We calculated the band gap on the k-point mesh, maximum atomic spin moment and formation energy of 13 crystals of space group Pna2_1 that contain oxygen with PBE+U in VASP 6.6.1 and list the results below. Zero stands for any gap under 0.1 eV. The mean atomic mass is independent of the calculations, being determined by the formula.

| crystal | gap on the k-point mesh (eV) | mean atomic mass (u) | max. spin moment of an atom (μB) | formation energy (eV/atom) |
|---|---|---|---|---|
| KMnBiO4 | 0.71 | 52.43 | 3.0 | -1.694 |
| CsMnGeO4 | 1.05 | 46.35 | 3.9 | -2.034 |
| VWO4 | 1.11 | 49.80 | 1.9 | -2.286 |
| RbMnGeO4 | 1.39 | 39.58 | 3.9 | -2.029 |
| CsCrGeO4 | 1.65 | 45.93 | 2.9 | -2.070 |
| BaSrCrO4 | 1.87 | 48.71 | 2.0 | -2.749 |
| KCrAsO4 | 2.03 | 32.86 | 3.7 | -1.971 |
| KVGeO4 | 2.10 | 32.38 | 1.9 | -2.248 |
| RbVSiO4 | 2.51 | 32.64 | 1.9 | -2.749 |
| CsCoAsO4 | 2.63 | 47.25 | 2.7 | -1.828 |
| CsCoNO4 | 2.69 | 38.55 | 2.7 | -1.050 |
| RbFeSiO4 | 3.24 | 33.34 | 4.2 | -2.512 |
| CsFePO4 | 3.34 | 40.53 | 3.7 | -2.447 |

No consistent trend links the formation energy to the band gap on the k-point mesh here.